This table holds calculated values of ionisation energy, electron affinity and band gap for 6 films that contain carbon. The calculations used HSE06@PBE and were run in GPAW 26.7.0. All crystals entered the calculations in structures previously relaxed with LDA.

```
crystal,crystal structure,film,ionisation energy (eV),electron affinity (eV),band gap (eV)
HfSiC2(11-20),P3m1,5.0 Å,3.98,2.8,1.158
Al2CO(11-20),P-6m2,8.6 Å,5.72,2.4,3.354
SiC(10-10),wurtzite,"10.6 Å, H-capped",5.57,1.9,3.696
Y3C2Br(11-20),P-3m1,7.2 Å,2.94,1.8,1.095
NaCNO(11-20),R3m,6.9 Å,7.18,1.3,5.927
BaCO3(001),Pnma,4.4 Å,5.87,0.8,5.056
```

The ionisation energy is highest for NaCNO(11-20) at 7.18 eV and lowest for Y3C2Br(11-20) at 2.94 eV. The table shows a tendency for the ionisation energy to rise along with the band gap.

Compare SiC(10-10) and Al2CO(11-20): the band gap is 3.696 eV for SiC(10-10) and 3.354 eV for Al2CO(11-20), while the ionisation energy is 5.57 eV and 5.72 eV. Against the tendency, the ionisation energy of SiC(10-10) is lower. The mean ionisation energy is 6.26 eV for the 3 crystals that contain oxygen and 4.16 eV for the remaining ones.